# Crystals that contain aluminium: calculated mean nearest-neighbour distance and band gap

Calculated values only: mean nearest-neighbour distance and band gap of 10 crystals that contain aluminium, obtained with GPAW at the r2SCAN level.

```
crystal	structure	mean nearest-neighbour distance (Å)	band gap (eV)
Al2Pt	antifluorite	2.561	0.00
TiAlRh2	P4/mmm	2.645	0.00
ScAlInN3	Imm2	2.130	2.41
Al2GaInSb4	P-4m2	2.689	0.83
Zr2Al2O7	C2/m	1.810	4.12
Al3Cu3Ir2	C2/m	2.474	0.00
Mn2AlCo	F-43m	2.563	0.00
Al2Cu2TeSeS2	P1	2.358	1.66
AlN	WC type	2.072	0.76
HfAl3	Cu3Au type	2.875	0.00
```

In general, the band gap falls as the mean nearest-neighbour distance rises, with a few departures. Al2GaInSb4 and Al3Cu3Ir2 go against this: Al2GaInSb4 has the larger mean nearest-neighbour distance (2.689 Å against 2.474 Å), yet its band gap is larger, 0.83 eV against 0.00 eV. Likewise for Al2Cu2TeSeS2 against AlN: the mean nearest-neighbour distance of Al2Cu2TeSeS2 is larger, 2.358 Å against 2.072 Å, yet its band gap is larger, 1.66 eV against 0.76 eV.